# Calculated formation energy and density for a set of crystals that contain strontium

For 8 crystals that contain strontium, the formation energy and density listed in the table are results of calculations carried out with MACE at the MACE-MPA-0 level.

| crystal | structure | formation energy (eV/atom) | density (g/cm³) |
|---|---|---|---|
| Sr2CdPt2 | Immm | -0.7546 | 8.8 |
| SrCaTi2O6 | I4mm | -3.2685 | 4.3 |
| SrZnOsO4 | I4mm | -1.5006 | 7.2 |
| BaSr3Zr2Sn2O12 | I4mm | -2.8482 | 5.8 |
| SrLi2Nb2O7 | I4/mmm | -2.7659 | 4.4 |
| Sr2ZrNbO6 | Fm-3m | -3.1164 | 5.3 |
| SrCa3Mg8 | P3m1 | -0.1101 | 1.9 |
| BaSrHf6O12 | R3m | -2.9841 | 9.2 |

Across the table, the formation energy and the density appear largely unrelated. At one end of the range of densities stands BaSrHf6O12 with 9.2 g/cm³, at the other SrCa3Mg8 with 1.9 g/cm³.